The table lists maximum atomic spin moment, density and density of states near the Fermi level for 12 crystals of space group P-3m1, all computed with PBE in VASP.

| crystal | max. spin moment of an atom (μB) | density (g/cm³) | DOS within 0.2 eV of the Fermi level (states/eV per atom) |
|---|---|---|---|
| CoRu4 | 1.51 | 11.6 | 0.932 |
| CoCu2 | 1.60 | 8.9 | 0.760 |
| MnCrSb2 | 3.06 | 7.2 | 0.579 |
| Pr2O3 | 1.88 | 7.2 | 1.853 |
| MnNi2O3 | 4.10 | 6.2 | 0.810 |
| NbMnP2 | 2.09 | 6.0 | 0.576 |
| MnZnSe2 | 4.27 | 5.8 | 0.151 |
| MnNiP2 | 1.99 | 5.7 | 0.504 |
| BaCu2GeO4 | 0.14 | 4.8 | 0.652 |
| LaTiAl2O6 | 0.89 | 4.7 | 0.366 |
| YScV2O6 | 1.48 | 4.6 | 0.319 |
| YScTi2O6 | 0.45 | 4.4 | 0.483 |

Pr2O3 tops the table in density of states near the Fermi level with 1.853 states/eV per atom, while MnZnSe2 sits at the bottom with 0.151 states/eV per atom. A higher density usually goes with a higher density of states near the Fermi level. MnZnSe2 breaks the pattern relative to YScTi2O6, with a higher density (5.8 g/cm³ vs 4.4 g/cm³) but a lower density of states near the Fermi level (0.151 states/eV per atom vs 0.483 states/eV per atom). Another exception is NbMnP2 against BaCu2GeO4. The density of NbMnP2 is higher, 6.0 g/cm³ against 4.8 g/cm³, but its density of states near the Fermi level of 0.576 states/eV per atom is lower than the 0.652 states/eV per atom of BaCu2GeO4.

Densities from PBE are usually slightly low, because the volumes it gives are slightly larger than measured.